This entry lists 9 crystals that contain sulfur together with their elastic constant C44, transverse speed of sound and Young's modulus, which I obtained from PBE calculations in VASP 6.6.1. The mean atomic mass is determined by the formula and is not a computed result.

```
crystal	structure	mean atomic mass (u)	C44 (GPa)	transverse speed of sound (km/s)	Young's modulus (GPa)
SnPbSeS	R3m	109.2	9	1.503	39
PdS	P4_2/m	69.2	25	2.228	89
ZnBeS2	I-42d	34.6	61	3.730	118
TaAgS3	R3c	77.0	12	1.699	49
Mg3Cd3Se5S	P3m1	69.8	14	1.926	42
Cd2TeS	R3m	96.1	12	1.661	38
Cd3SeS2	P3m1	80.1	14	1.831	44
Zn2Hg2SeS3	P3m1	88.4	18	1.839	55
HfSO	P2_13	75.5	59	2.692	155
```

As a rule, a higher transverse speed of sound goes with a higher elastic constant C44 in this table. An exception I find is Mg3Cd3Se5S, whose transverse speed of sound (1.926 km/s) is higher than that of Zn2Hg2SeS3 (1.839 km/s) while its elastic constant C44 (14 GPa) is lower than that of Zn2Hg2SeS3 (18 GPa). Averaged over the 4 crystals that contain selenium, the transverse speed of sound is 1.775 km/s. For the rest it is 2.402 km/s. ZnBeS2 has the highest transverse speed of sound in the table, 3.730 km/s, and SnPbSeS the lowest, 1.503 km/s.